The following table gives calculated effective electron mass and band gap for 10 crystals that contain calcium. The calculations used TASK and were carried out in GPAW. Keep in mind that the geometries come from an earlier relaxation with PBE. Unlike the other columns, the mean atomic mass needs no calculation, since the formula alone determines it.

| crystal | mean atomic mass (u) | electron mass (mₑ) | band gap (eV) |
|---|---|---|---|
| BaCaTi2O6 (Imm2) | 37 | 1.00 | 3.255 |
| SrCaSn2O6 (Fm-3m) | 46 | 0.24 | 2.772 |
| SrCaSn2O6 (P4/mmm) | 46 | 0.24 | 2.807 |
| CaSn2PbO6 (P4/mmm) | 58 | 0.27 | 2.805 |
| CaMgAsI (Pmm2) | 67 | 0.34 | 2.752 |
| CaZnAsI (Pmm2) | 77 | 0.27 | 2.421 |
| CaCdAsI (Pmm2) | 89 | 0.27 | 2.253 |
| CaHgGeSe3 (P-6) | 92 | 1.63 | 1.296 |
| CaHgSnSe3 (P-6) | 99 | 1.28 | 1.098 |
| CaHgPbSe3 (P-6) | 114 | 0.64 | 0.808 |

Sorting by band gap and by mean atomic mass gives broadly opposite orders, since crystals with a larger band gap tend to have a lower mean atomic mass. CaSn2PbO6 and SrCaSn2O6 (Fm-3m) go against this tendency. The band gap of CaSn2PbO6 (2.805 eV) is larger than that of SrCaSn2O6 (Fm-3m) (2.772 eV), yet its mean atomic mass (58 u) is higher than the mean atomic mass of SrCaSn2O6 (Fm-3m) (46 u). Averaged over the 3 crystals that contain selenium, the band gap is 1.067 eV, compared with 2.724 eV for the remaining crystals.

Calculations of this kind do not tell us whether all of these crystals can be made, and some of them exist only on paper.